Effective electron mass, formation energy and band gap of crystals of space group P6_3

VASP 6.6.1 was used to calculate the effective electron mass, formation energy and band gap of 13 crystals of space group P6_3 with PBEsol, and the results were entered in the table.

| crystal | electron mass (mₑ) | formation energy (eV/atom) | band gap (eV) |
|---|---|---|---|
| KGaSnO4 | 0.37 | -1.722 | 2.3 |
| KGaGeO4 | 0.39 | -1.909 | 3.2 |
| CsAlSiO4 | 0.42 | -2.859 | 4.7 |
| KGaSiO4 | 0.46 | -2.420 | 4.0 |
| KAlSiO4 | 0.48 | -2.858 | 4.5 |
| NaAlSiO4 | 0.50 | -2.781 | 4.1 |
| KScSiO4 | 0.54 | -2.942 | 4.3 |
| Y3AlCdS7 | 0.55 | -1.641 | 2.1 |
| Y3GaCdS7 | 0.55 | -1.559 | 2.1 |
| SiCO4 | 0.59 | -1.873 | 6.1 |
| AgIO3 | 0.91 | -0.364 | 2.0 |
| La3AgGeS7 | 0.94 | -1.575 | 1.8 |
| ScI3O9 | 1.14 | -1.127 | 3.2 |

The formation energy ranged from -2.942 eV/atom for KScSiO4 to -0.364 eV/atom for AgIO3. Crystals with a larger band gap tended to have a lower formation energy. The tendency did not hold for SiCO4 and NaAlSiO4. With a larger band gap (6.1 eV against 4.1 eV), SiCO4 nevertheless had the higher formation energy of the two (-1.873 eV/atom against -2.781 eV/atom). The formation energy increased at every step along KGaSiO4 -2.420 eV/atom, KGaGeO4 -1.909 eV/atom, KGaSnO4 -1.722 eV/atom, in which only one element changed, moving down its group.